Band gaps of crystals of space group R3m that contain selenium

The table summarizes the band gaps computed for 13 crystals of space group R3m that contain selenium, using the r2SCAN+D3(BJ) method as implemented in GPAW. Prior to these calculations, all structures were relaxed with PBE+D3(BJ). Unlike the other quantities, the mean atomic mass is fixed by the chemical formula and requires no calculation.

| crystal | band gap (eV) | mean atomic mass (u) |
|---|---|---|
| Bi2Te2Se | 0.590 | 150.4 |
| BiSbTeSe2 | 0.555 | 123.3 |
| Sb2TeSe2 | 0.314 | 105.8 |
| GaAgSeS | 0.000 | 72.2 |
| GaSbTeSe2 | 0.000 | 95.4 |
| Bi2TeSeS | 0.379 | 131.3 |
| InBiTeSe2 | 0.536 | 121.9 |
| GaSe | 1.277 | 74.3 |
| Ga2TeSe | 0.666 | 86.5 |
| Bi2Sb2Se3S3 | 0.506 | 99.5 |
| Al2SeS | 1.588 | 41.2 |
| HgPbSe2 | 0.716 | 141.4 |
| ZnSnSe2 | 0.660 | 85.5 |

No clear relation between band gap and mean atomic mass is apparent in this set.